All entries are calculated values: the density of states near the Fermi level and maximum atomic spin moment of 7 point defects in crystals that contain cobalt, computed with r2SCAN+rVV10 using VASP. Prior to these calculations, all structures were relaxed with PBEsol.

```json
[
  {"crystal": "Co3S4", "crystal structure": "Fd-3m", "defect": "16.7% Al", "DOS within 0.4 eV of the Fermi level (states/eV per atom)": 0.3, "max. spin moment of an atom (μB)": 1.841},
  {"crystal": "Mn2CoGe", "crystal structure": "F-43m", "defect": "Mn-on-Ge antisite, cell of 32 atoms", "DOS within 0.4 eV of the Fermi level (states/eV per atom)": 0.8, "max. spin moment of an atom (μB)": 3.164},
  {"crystal": "TaCo2", "crystal structure": "cubic Laves", "defect": "Fe-doped, cell of 24 atoms", "DOS within 0.4 eV of the Fermi level (states/eV per atom)": 1.1, "max. spin moment of an atom (μB)": 2.232},
  {"crystal": "TiCo2Sn", "crystal structure": "Heusler", "defect": "Sn-on-Co antisite, cell of 32 atoms", "DOS within 0.4 eV of the Fermi level (states/eV per atom)": 0.2, "max. spin moment of an atom (μB)": 1.280},
  {"crystal": "FeCo2Ni4Pt", "crystal structure": "P-4m2", "defect": "Co-on-Fe antisite, cell of 32 atoms", "DOS within 0.4 eV of the Fermi level (states/eV per atom)": 0.8, "max. spin moment of an atom (μB)": 2.982},
  {"crystal": "LaCo2P2", "crystal structure": "I4/mmm", "defect": "25% Ni", "DOS within 0.4 eV of the Fermi level (states/eV per atom)": 0.6, "max. spin moment of an atom (μB)": 0.933},
  {"crystal": "Ti2Al3Co", "crystal structure": "Pmm2", "defect": "16.7% Ga", "DOS within 0.4 eV of the Fermi level (states/eV per atom)": 0.6, "max. spin moment of an atom (μB)": 1.552}
]
```

Maximum atomic spin moment and density of states near the Fermi level are positively correlated in this set: crystals whose maximum atomic spin moment is larger mostly have a higher density of states near the Fermi level. Compared with LaCo2P2 with 25% Ni, Co3S4 with 16.7% Al combines a larger maximum atomic spin moment (1.841 μB versus 0.933 μB) with a lower density of states near the Fermi level (0.3 states/eV per atom versus 0.6 states/eV per atom), contrary to the tendency stated above. Fe-doped TaCo2 and the Sn-on-Co antisite in TiCo2Sn mark the two ends of the density of states near the Fermi level range, at 1.1 states/eV per atom and 0.2 states/eV per atom respectively.